# Calculated volume per atom and formation energy of crystals that contain phosphorus

The table below lists the volume per atom and formation energy of 8 crystals that contain phosphorus, and every value in it was calculated with PET-OMat-S+D3(BJ) in UPET 0.3.1.

| crystal | volume per atom (Å³) | formation energy (eV/atom) |
|---|---|---|
| B6Sb5P (P31m) | 16.577 | 0.268 |
| ZnPTe3 (C2/m) | 27.608 | -0.021 |
| AlTlAsP (P3m1) | 24.927 | -0.069 |
| Na5PH2 (P4/mmm) | 20.627 | -0.202 |
| Al5Sb2P3 (I-4m2) | 23.461 | -0.310 |
| AlGaIn2P4 (P-42m) | 22.733 | -0.324 |
| RbCdP (P4/nmm) | 26.764 | -0.341 |
| Ga2B3PN4 (Imm2) | 9.040 | -0.498 |

Reading down the column, we find that the volume per atom is largest for ZnPTe3, at 27.608 Å³, and smallest for Ga2B3PN4, at 9.040 Å³. If we compare the formation energy with the volume per atom, no clear pattern appears in these data.